Calculations with PBE+D3 in SIESTA give the electron affinity and minimum direct gap listed below for 10 films with (11-20) faces. The geometries used here come from a relaxation carried out beforehand with PBE.

```
crystal            crystal structure    film  electron affinity (eV)  minimum direct gap (eV)
Al4BiSbAs2(11-20)                R3m  10.7 Å                   4.141                     0.73
InBSbP(11-20)                   P3m1   7.9 Å                   3.747                     1.08
GaInAsP(11-20)                  P3m1   6.2 Å                   4.155                     1.47
Ga5As3P2(11-20)                  R3m   8.0 Å                   3.804                     1.60
AlCuNCl(11-20)                  P3m1   9.7 Å                   3.607                     1.61
Al2AsP(11-20)                   P3m1   9.9 Å                   3.754                     1.87
MgZnO2(11-20)                   P3m1   9.9 Å                   3.358                     2.13
AlInP2(11-20)                    R3m   4.0 Å                   3.526                     2.18
AlN(11-20)                  wurtzite   6.3 Å                   2.948                     2.84
Cs3HBr2(11-20)                 P-6m2   9.8 Å                   0.526                     2.94
```

The minimum direct gap broadly runs against the electron affinity: where the electron affinity is larger, the minimum direct gap is mostly smaller. The tendency does not hold for every pair. For Ga5As3P2(11-20), the electron affinity is larger than for InBSbP(11-20) (3.804 eV and 3.747 eV), but the minimum direct gap is larger (1.60 eV and 1.08 eV).